### Calculated values of maximum atomic spin moment and maximum gap near the Fermi level, point defects in crystals that contain oxygen

Values of maximum atomic spin moment and maximum gap near the Fermi level were calculated for 16 point defects in crystals that contain oxygen using LAK in VASP and are tabulated here. Geometries come from a prior relaxation with PBE.

| crystal | crystal structure | defect | max. spin moment of an atom (μB) | max. gap near the Fermi level (eV) |
|---|---|---|---|---|
| SrCu2O2 | I4_1/amd | Ag-doped, cell of 30 atoms | 0.126 | 1.6 |
| Y2O3 | R-3c | Hg-doped, cell of 30 atoms | 0.133 | 3.2 |
| MgZnW2O8 | P2 | Nb-doped, cell of 24 atoms | 0.138 | 3.4 |
| Li3PO4 | Pmn2_1 | Si-doped, cell of 32 atoms | 0.222 | 6.3 |
| Si2GeO6 | C2 | Sb-doped, cell of 36 atoms | 0.228 | 2.2 |
| Na5Ag3O4 | I4/mmm | Na vacancy (10-fold site), cell of 23 atoms | 0.241 | 0.8 |
| MgZnO2 | P3m1 | 4.17% N | 0.416 | 1.6 |
| CeO2 | fluorite | Ce vacancy, cell of 23 atoms | 0.427 | 1.5 |
| LuAlO3 | Cm | Lu vacancy (7-fold site), cell of 29 atoms | 0.427 | 4.7 |
| LuYTa2O8 | C2 | Lu-on-Ta antisite (site 1 of 2), cell of 24 atoms | 0.527 | 4.3 |
| GeO2 | P4_2/mnm | Ge vacancy, cell of 23 atoms | 0.528 | 1.9 |
| Al4SiO8 | C2/m | 6.25% N | 0.534 | 3.6 |
| HfO2 | P4_2/mnm | N-doped, cell of 24 atoms | 0.563 | 2.3 |
| SiO2 | I-42d | Ag-doped, cell of 24 atoms | 0.809 | 4.0 |
| BaZrO3 | cubic perovskite | V-doped, cell of 40 atoms | 1.029 | 1.8 |
| ZrTiO4 | I-4m2 | Zr vacancy, cell of 29 atoms | 1.083 | 2.1 |

In this set, the maximum atomic spin moment does not follow the maximum gap near the Fermi level in any clear way. The Zr vacancy in ZrTiO4 shows the largest maximum atomic spin moment in the table (1.083 μB). The smallest maximum atomic spin moment belongs to Ag-doped SrCu2O2 (0.126 μB).